# Crystals of three elements: calculated volume per atom and density

The table lists the volume per atom and density of 7 crystals of three elements, calculated with PBE in the unnamed code. The mean atomic mass is not a result of the calculations but follows from the formula.

```
crystal           volume per atom (Å³)  mean atomic mass (u)  density (g/cm³)
K4ZnP2 (R-3m)                   34.922                  40.5             1.93
CaPd2P2 (I4/mmm)                16.973                  63.0             6.16
La2Hf2O7 (Fd-3m)                14.441                  67.9             7.81
MgCdSe2 (P3m1)                  28.331                  73.7             4.32
CdGeAs2 (Pmn2_1)                26.677                  83.7             5.21
Hf2CN (Cm)                      12.201                  95.7            13.03
MgPbSe2 (P3m1)                  33.009                  97.4             4.90
```

The largest volume per atom in the table is found for K4ZnP2 (34.922 Å³), the smallest for Hf2CN (12.201 Å³). On the whole, the volume per atom is smaller where the density is higher, although the tendency is not strict. One departure from this is found for MgPbSe2 compared with MgCdSe2. The density is higher for MgPbSe2 (4.90 g/cm³ against 4.32 g/cm³), but the volume per atom is larger (33.009 Å³ against 28.331 Å³). The mean atomic mass is 97.4 u for MgPbSe2 and 73.7 u for MgCdSe2. This difference is why MgPbSe2 is denser although its volume per atom is larger: density is mean atomic mass divided by volume per atom.